Table of band gaps for crystals that contain magnesium

Calculations with PBE+D3(BJ) in GPAW give the band gaps of the 10 crystals that contain magnesium listed below. All calculations start from structures that had been relaxed with PBE. Unlike the other columns, the mean atomic mass comes from the chemical formula, not from the calculations.

```
crystal           mean atomic mass (u)  band gap (eV)
MgZn3S4 (Cm)                     43.59            2.2
MgZnSi2N4 (Pc)                   25.24            3.4
MgGa2O4 (Imma)                   32.54            2.4
MgGeAsP (R3m)                    50.71            0.0
MgSnN2 (P-6m2)                   42.76            0.0
MgGeO2 (Pm)                      32.23            1.3
MgCdS2 (P3m1)                    50.21            1.9
MgSiN2 (R-3m)                    20.10            4.2
MgCd7Te5Se3 (Cm)                105.38            0.6
MgGeO2 (C2/m)                    32.23            2.2
```

With almost equal mean atomic masses (50.71 u and 50.21 u), MgGeAsP and MgCdS2 still differ clearly in band gap, at 0.0 eV and 1.9 eV. There is a tendency for the band gap to be smaller in crystals whose mean atomic mass is higher. Compare MgZn3S4 with MgGeO2 (Pm): a higher mean atomic mass for MgZn3S4 (43.59 u against 32.23 u) comes with a larger band gap (2.2 eV against 1.3 eV).